## Calculated band gaps of crystals of space group Pmn2_1

For this report, the band gaps of 13 crystals of space group Pmn2_1 were calculated with rVV10 using VASP, and the results are collected in the following table. It should be said that the mean atomic mass does not come from the calculations but simply from the formula of each crystal.

```
crystal,mean atomic mass (u),band gap (eV)
WTe2,146.35,0.00
Pb2SeS,131.36,0.36
GeSnTe2,111.63,0.19
SnPbSeS,109.24,0.38
Pd2GeSn,101.05,0.00
GeSnSe2,87.32,0.52
Sn2SeS,87.11,0.68
TiSnSe4,80.41,0.00
Ge2SeS,64.07,0.98
Ge2BrN,59.79,0.96
AuHO2,57.49,1.07
GeSnO2,55.83,1.43
WMoO6,46.97,1.29
```

When only one element is changed down a group, as in Ge2SeS 0.98 eV, Sn2SeS 0.68 eV, Pb2SeS 0.36 eV, the band gap goes down at every step. Crystals with a higher mean atomic mass tend to have a smaller band gap, although this is a general tendency and not a strict rule. SnPbSeS does not follow this trend, however: its mean atomic mass is higher than that of TiSnSe4 (109.24 u against 80.41 u), yet its band gap, 0.38 eV, is larger than the 0.00 eV of TiSnSe4. Among the 3 crystals that contain oxygen, the band gap averages 1.26 eV, whereas the other crystals average 0.41 eV.